**Mean nearest-neighbour distance and surface energy of films with (110) faces from calculation**

We calculated the mean nearest-neighbour distance and surface energy of 16 films with (110) faces with PET-OMAD-S as implemented in UPET, and the table that follows reports the values obtained.

| crystal | crystal structure | film | mean nearest-neighbour distance (Å) | surface energy (J/m²) |
|---|---|---|---|---|
| IrSn4(110) | Ccce | 11.3 Å | 2.67 | 0.86 |
| Mo(110) | bcc | 6.7 Å | 2.65 | 3.07 |
| CuAu(110) | P4/mmm | 8.1 Å | 2.64 | 1.42 |
| MgSnS2(110) | P4/mmm | 8.4 Å | 2.62 | 0.25 |
| LiGe(110) | I4_1/a | 10.5 Å | 2.60 | 0.53 |
| Al2PtIr(110) | P4/mmm | 4.1 Å | 2.60 | 2.00 |
| TaAs2(110) | C2/m | 12.5 Å | 2.59 | 1.49 |
| TiRu(110) | CsCl type | 8.7 Å | 2.57 | 2.62 |
| CuI(110) | zinc blende | 14.7 Å | 2.55 | 0.16 |
| LiGa2Ru(110) | Heusler | 6.4 Å | 2.54 | 1.12 |
| InP(110) | zinc blende | 16.6 Å | 2.53 | 0.69 |
| TaNbP2(110) | Pmm2 | 3.5 Å | 2.44 | 2.42 |
| AlCuSe2(110) | I-42d | 6.0 Å | 2.36 | 0.38 |
| ZrTaC2(110) | P4/mmm | 9.2 Å | 2.21 | 1.69 |
| VGaS4(110) | Cmcm | 11.3 Å | 2.15 | 0.80 |
| InN(110) | zinc blende | 8.8 Å | 2.12 | 1.45 |

Comparing the surface energy with the mean nearest-neighbour distance, we find no consistent pattern in these data. At the upper end of the mean nearest-neighbour distance values stands IrSn4(110) with 2.67 Å, and at the lower end stands InN(110) with 2.12 Å.